# Results for crystals that contain nitrogen: effective electron mass, effective hole mass and minimum optical phonon frequency

The table lists the effective electron mass, effective hole mass and minimum optical phonon frequency of 13 crystals that contain nitrogen. All values were calculated with r2SCAN in VASP.

| crystal | structure | electron mass (mₑ) | hole mass (mₑ) | min. optical phonon at Γ (cm⁻¹) |
|---|---|---|---|---|
| HgN2 | C2/m | 0.19 | 0.5 | -51.59 |
| YAl4N5 | I4/mmm | 0.25 | 0.3 | -178.52 |
| LuScIn2N4 | P2/m | 0.25 | 0.4 | 98.93 |
| Sc5InN6 | P4/mmm | 0.27 | 0.4 | 104.05 |
| AlGaPN | Pmc2_1 | 0.28 | 0.5 | 97.28 |
| ScAlN2 | P4/mmm | 0.28 | 0.3 | 146.45 |
| ScAl2Ga3N6 | P-4m2 | 0.29 | 0.8 | 103.30 |
| Al2GaN3 | Immm | 0.39 | 0.7 | 204.17 |
| Zr2SN2 | P-3m1 | 0.43 | 0.5 | 163.27 |
| Sc3AlN4 | P-43m | 0.48 | 2.0 | 228.64 |
| Sc2Al3InN6 | P-3m1 | 0.51 | 0.7 | 97.38 |
| Zr3N4 | I-43d | 0.59 | 1.3 | 127.33 |
| CaCN2 | R-3m | 0.59 | 0.9 | 252.37 |

Most crystals with a larger effective electron mass also have a higher minimum optical phonon frequency. The rule is not strict. Sc2Al3InN6 does not fit the pattern when set beside ScAlN2. Its effective electron mass is larger (0.51 mₑ against 0.28 mₑ). Its minimum optical phonon frequency is lower (97.38 cm⁻¹ against 146.45 cm⁻¹). Likewise, Zr3N4 has a larger effective electron mass than Al2GaN3 (0.59 mₑ and 0.39 mₑ). Its minimum optical phonon frequency does not follow. It is lower, with 127.33 cm⁻¹ for Zr3N4 and 204.17 cm⁻¹ for Al2GaN3. The minimum optical phonon frequency is highest for CaCN2, with 252.37 cm⁻¹. It is lowest for YAl4N5, with -178.52 cm⁻¹. In this table, an imaginary frequency is listed as a negative number. Such a frequency shows that the structure is not stable in this form. Whether each crystal can be made is not settled by such calculations. Some of them exist only on paper.